**Computed Fermi velocity, volume per atom and density of states near the Fermi level for crystals of two elements**

Below are the Fermi velocity, volume per atom and density of states near the Fermi level of 8 crystals of two elements. All values come from calculations with r2SCAN+rVV10 in VASP.

\begin{tabular}{lrrrr}
\hline
crystal & structure & mean Fermi velocity (×10⁵ m/s) & volume per atom (Å³) & DOS within 0.2 eV of the Fermi level (states/eV per atom) \\
\hline
InCu3 & Cu3Au type & 11.8 & 13.7 & 0.278 \\
Zn3Pd & P-6m2 & 8.3 & 14.3 & 0.298 \\
Pt2Rh & I4/mmm & 3.7 & 14.7 & 1.836 \\
LiZn & Fd-3m & 10.7 & 14.1 & 0.292 \\
ZrZn3 & Cu3Au type & 4.6 & 16.3 & 0.612 \\
TaO2 & R-3m & 2.8 & 12.1 & 0.801 \\
CO2 & fluorite & 4.2 & 7.3 & 0.629 \\
ZrIr3 & Cu3Au type & 5.3 & 15.4 & 0.650 \\
\hline
\end{tabular}

No clear link between the density of states near the Fermi level and the volume per atom appears among these crystals. Of all entries, ZrZn3 shows the largest volume per atom and CO2 the smallest, with 16.3 Å³ and 7.3 Å³ respectively.